# Calculated transverse speed of sound, formation energy and Poisson's ratio for crystals of four elements

The table below lists 11 crystals of four elements. For each crystal it gives the transverse speed of sound, formation energy and Poisson's ratio. All values were calculated with PET-MAD-S 1.6 in UPET 0.3.1.

| crystal | structure | transverse speed of sound (km/s) | formation energy (eV/atom) | Poisson's ratio |
|---|---|---|---|---|
| Si2Ge4SnPb | Pm | 2.4 | 0.1466 | 0.275 |
| HfTi2TaSi8 | Pm | 3.9 | -0.4958 | 0.220 |
| GaAgTeSe | P3m1 | 1.4 | -0.3572 | 0.386 |
| HfTiNbN3 | P3m1 | 3.7 | -1.6949 | 0.266 |
| GaBAsP | Pmm2 | 4.0 | -0.1771 | 0.209 |
| ScAlBiN3 | P3m1 | 3.4 | -0.7487 | 0.282 |
| Al2Ga2InSb5 | R3m | 2.2 | -0.2340 | 0.274 |
| La2InAu2Ge | P3m1 | 1.6 | -0.8540 | 0.350 |
| ZnCu2GeS4 | Aem2 | 2.7 | -0.5886 | 0.313 |
| MgHg7Se2S6 | P3m1 | 1.4 | -0.4053 | 0.380 |
| Mg2ZnCdS4 | Cm | 2.6 | -1.2922 | 0.347 |

- Which crystal has the highest Poisson's ratio? The answer is GaAgTeSe, with 0.386. The lowest Poisson's ratio is found for GaBAsP, with 0.209.
- A pattern appears when we sort by Poisson's ratio. As the Poisson's ratio becomes higher, the transverse speed of sound mostly becomes lower. Some crystals may break the pattern.
- The trend has exceptions, and ZnCu2GeS4 and Al2Ga2InSb5 are one example. ZnCu2GeS4 has a higher Poisson's ratio than Al2Ga2InSb5 (0.313 versus 0.274). Still, the transverse speed of sound of ZnCu2GeS4 is higher (2.7 km/s versus 2.2 km/s).
- Some crystals contain sulfur. There are 3 of them. On average, their Poisson's ratio is 0.347. For the others, the average is 0.283.